Listed below are the density and volume per atom of 9 crystals that contain copper. The numbers come from calculations with EAM as the method and LAMMPS as the code. The column of mean atomic mass comes from the formula, not from the calculations.

| crystal | density (g/cm³) | mean atomic mass (u) | volume per atom (Å³) |
|---|---|---|---|
| CuW3 (Fm-3m) | 16.7 | 153.77 | 15.331 |
| Fe2CoCu3Pt2 (Pmm2) | 13.0 | 93.93 | 12.019 |
| Cu2Ag (P-3m1) | 9.4 | 78.32 | 13.829 |
| NiCu2 (C2/m) | 8.9 | 61.93 | 11.528 |
| NiCu5 (Cmmm) | 8.9 | 62.74 | 11.685 |
| NiCu (P-6m2) | 8.8 | 61.12 | 11.492 |
| AlCu3Ag4 (Pmm2) | 8.8 | 81.14 | 15.373 |
| Fe3Cu5 (P4mm) | 8.5 | 60.66 | 11.897 |
| Al10CuPt4 (I4/mmm) | 7.3 | 74.25 | 16.925 |

No crystal here exceeds Al10CuPt4 in volume per atom, which reaches 16.925 Å³, and none falls below NiCu, which comes to 11.492 Å³. Crystals with a higher mean atomic mass tend to have a larger volume per atom as well. Fe2CoCu3Pt2 and Al10CuPt4 go against this tendency: Fe2CoCu3Pt2 has the higher mean atomic mass (93.93 u against 74.25 u), yet its volume per atom is smaller, 12.019 Å³ against 16.925 Å³. Another case of this kind involves NiCu2 and Fe3Cu5. Although NiCu2 has the higher mean atomic mass of the two, 61.93 u compared with 60.66 u, its volume per atom of 11.528 Å³ is smaller than the value of 11.897 Å³ found for Fe3Cu5.